Calculated with PBEsol in VASP, the density, lattice parameter a and minimum direct gap of 7 crystals of space group P-42m that contain tellurium are collected in the table below. The mean atomic mass is not a calculated result but follows from the formula.

| crystal | density (g/cm³) | a (Å) | mean atomic mass (u) | minimum direct gap (eV) |
|---|---|---|---|---|
| Mg4Te2SeS | 3.37 | 6.130 | 57.9 | 1.77 |
| Mg2ZnCdTe4 | 4.75 | 6.358 | 92.1 | 1.48 |
| ZnAl2Te4 | 5.01 | 5.890 | 90.0 | 1.47 |
| CaAl2Te4 | 3.99 | 5.930 | 86.3 | 1.41 |
| TaNbCu6Te8 | 6.91 | 5.862 | 104.7 | 1.26 |
| Al2HgTe4 | 5.72 | 5.946 | 109.3 | 0.93 |
| Ga5CuTe8 | 5.80 | 5.881 | 102.4 | 0.19 |

In general, a larger lattice parameter a goes with a lower density in this table. With a lattice parameter a of 6.358 Å, Mg2ZnCdTe4 exceeds Mg4Te2SeS (6.130 Å) in this respect, yet the density of Mg2ZnCdTe4, 4.75 g/cm³, is higher than that of Mg4Te2SeS, 3.37 g/cm³. CaAl2Te4 and Al2HgTe4 have nearly the same lattice parameter a (5.930 Å and 5.946 Å) but clearly different densities: 3.99 g/cm³ and 5.72 g/cm³. The largest lattice parameter a in the table belongs to Mg2ZnCdTe4 (6.358 Å), the smallest to TaNbCu6Te8 (5.862 Å).